### Maximum shift of a host atom and outward shift of the neighbours of point defects in crystals that contain aluminium

We ran PBE calculations in the unnamed plane-wave code for 13 point defects in crystals that contain aluminium and report their maximum shift of a host atom and outward shift of the neighbours in the following table.

| crystal | crystal structure | defect | max. shift of a host atom (Å) | mean outward shift of neighbours (Å) |
|---|---|---|---|---|
| Ga3AlN4 | C2/m | Al vacancy, cell of 31 atoms | 0.20 | 0.19 |
| AlIn5As6 | Cm | In-on-As antisite (site 5 of 6), cell of 24 atoms | 0.26 | 0.13 |
| AlGa5As6 | R3 | As-on-Ga antisite (site 3 of 3), cell of 48 atoms | 0.13 | 0.12 |
| Al3In | R-3m | In-on-Al antisite, −1.5% biaxial strain in the (111) plane, cell of 36 atoms | 0.17 | 0.09 |
| AlGaPN | P3m1 | Ga-on-P antisite (next to 3 Al and 1 Ga), +0.8% biaxial strain in the (0001) plane, cell of 32 atoms | 0.09 | 0.07 |
| Al3NiCu2 | P2/m | Cu-on-Ni antisite, cell of 24 atoms | 0.05 | 0.04 |
| Ba2TaAlO6 | P4/mmm | Ba vacancy, cell of 39 atoms | 0.12 | 0.03 |
| Ti2NbAlC2 | P3m1 | Nb vacancy (3-fold site), cell of 47 atoms | 0.06 | 0.02 |
| Al5Mo | R-3c | Mo vacancy, cell of 47 atoms | 0.09 | 0.00 |
| AlAg | Pmmn | Al vacancy, −1.2% biaxial strain in the (010) plane, cell of 31 atoms | 0.08 | -0.04 |
| GaAlP2 | Pmn2_1 | Ga vacancy, cell of 31 atoms | 0.07 | -0.06 |
| AlInAsP | R3m | As vacancy (next to 3 Al and 1 In), cell of 31 atoms | 0.74 | -0.10 |
| AlInO3 | R3m | Al-on-In antisite, cell of 35 atoms | 0.21 | -0.19 |

For these crystals, knowing the outward shift of the neighbours tells you little about the maximum shift of a host atom. The 3 crystals that contain arsenic have a mean maximum shift of a host atom of 0.38 Å, the others one of 0.11 Å. At the top of the range in maximum shift of a host atom sits the As vacancy in AlInAsP with 0.74 Å, and at the bottom the Cu-on-Ni antisite in Al3NiCu2 with 0.05 Å.